Calculated volume per atom and density for elemental crystals

The table below lists the volume per atom and density of 8 elemental crystals, all calculated with revPBE in VASP.

| crystal | structure | volume per atom (Å³) | density (g/cm³) |
|---|---|---|---|
| Cr | bcc | 11.71 | 7.37 |
| Mg | hcp | 23.52 | 1.72 |
| Sr | fcc | 57.64 | 2.52 |
| Al | P6_3/mmc | 16.76 | 2.67 |
| Ba | Pm-3m | 67.05 | 3.40 |
| Sr | P6_3/mmc | 57.88 | 2.51 |
| Rb | Pm-3m | 107.73 | 1.32 |
| Rb | P6/mmm | 100.30 | 1.42 |

Reading down the density column, Cr has the highest value at 7.37 g/cm³, and Rb (Pm-3m) has the lowest at 1.32 g/cm³. Comparing the columns, crystals with a larger volume per atom mostly have a lower density. Compare Ba and Mg. Ba has the larger volume per atom, 67.05 Å³ against 23.52 Å³. But its density, 3.40 g/cm³, is higher than the 1.72 g/cm³ of Mg. Density is mean atomic mass over volume per atom. For Ba the volume per atom is larger, but the mean atomic mass is higher as well (137.33 u against 24.30 u for Mg), and that is what makes Ba the denser one.

Keep in mind that revPBE tends to give volumes a little too large, which makes the densities a little too low.